## Outward shift of the neighbours, defect formation energy and maximum shift of a host atom of arsenic vacancies

Using SevenNet-0 as implemented in SevenNet, we computed the outward shift of the neighbours, defect formation energy and maximum shift of a host atom of 12 arsenic vacancies, and the table shows them side by side.

```
crystal     crystal structure                                      defect  mean outward shift of neighbours (Å)  defect formation energy (eV)  max. shift of a host atom (Å)
Sr2AsH                 P4/mmm                As vacancy, cell of 31 atoms                                   0.1                           2.6                            0.1
YAs                 rock salt                As vacancy, cell of 31 atoms                                   0.1                           0.1                            0.1
CdAs2O6                 P-31m                As vacancy, cell of 26 atoms                                   0.1                          10.9                            0.1
ZnSiAs2                 I-42d                As vacancy, cell of 31 atoms                                   0.1                           2.2                            0.5
ZrCuSiAs               P4/nmm                As vacancy, cell of 31 atoms                                  -0.1                           1.9                            0.1
Ga6SbAs5                 P31m  As vacancy (site 1 of 2), cell of 35 atoms                                  -0.4                           2.3                            0.5
In3SbAsP                   Pm  As vacancy (site 2 of 2), cell of 23 atoms                                  -0.4                           1.6                            1.0
GaAs              zinc blende                As vacancy, cell of 31 atoms                                  -0.4                           1.9                            0.4
In4SbAs2P                 R3m  As vacancy (site 2 of 2), cell of 31 atoms                                  -0.4                           1.5                            0.5
Al4SbAs2P                 I-4  As vacancy (site 2 of 2), cell of 31 atoms                                  -0.5                           3.0                            0.5
Al4GaSbAs4                R3m  As vacancy (site 4 of 4), cell of 29 atoms                                  -0.5                           2.6                            1.8
ScAlGa4As6                 Cm  As vacancy (site 4 of 6), cell of 35 atoms                                  -0.6                           2.2                            0.7
```

Of all the crystals listed, the As vacancy in CdAs2O6 has the highest defect formation energy (10.9 eV) and the As vacancy in YAs the lowest defect formation energy (0.1 eV). There is no obvious trend linking defect formation energy to outward shift of the neighbours among these crystals. The defect energies are for neutral defects, with atoms exchanged with the pure elements.